The table lists the maximum atomic spin moment and gap between filled and empty levels of 10 hydrogen interstitials, all calculated with HSE06 in VASP. We take the geometries from an earlier relaxation with PBEsol.

| crystal | crystal structure | defect | max. spin moment of an atom (μB) | gap between filled and empty levels (eV) |
|---|---|---|---|---|
| SiO2 | P4_12_12 | H interstitial, cell of 25 atoms | 0.385 | 5.38 |
| RbBr | rock salt | H interstitial, cell of 33 atoms | 0.356 | 3.77 |
| Na5BrCl4 | R-3m | H interstitial, cell of 31 atoms | 0.333 | 3.12 |
| MgH4C4O4 | C2 | H interstitial, cell of 27 atoms | 0.379 | 2.57 |
| MnS | R-3m | H interstitial, cell of 29 atoms | 4.388 | 2.02 |
| MgZnSe2 | P3m1 | H interstitial, cell of 37 atoms | 0.280 | 1.57 |
| ZnS | P6_3mc | H interstitial, cell of 33 atoms | 0.245 | 1.09 |
| SrCu2S2 | I4/mmm | H interstitial, cell of 46 atoms | 0.133 | 0.82 |
| ZnTe | zinc blende | H interstitial, cell of 33 atoms | 0.117 | 0.08 |
| Y2O3 | P-3m1 | H interstitial, cell of 31 atoms | 0.197 | 0.00 |

The maximum atomic spin moment and the gap between filled and empty levels mostly rise together in this table. Compare the H interstitial in MnS with the H interstitial in RbBr: the maximum atomic spin moment of the H interstitial in MnS, 4.388 μB, exceeds that of the H interstitial in RbBr, 0.356 μB, yet the gap between filled and empty levels of the H interstitial in MnS, 2.02 eV, is smaller than the 3.77 eV of the H interstitial in RbBr. For the H interstitial in SiO2 the maximum atomic spin moment is 0.385 μB and for the H interstitial in MgH4C4O4 it is 0.379 μB, almost the same, but the gap between filled and empty levels reaches 5.38 eV and 2.57 eV respectively.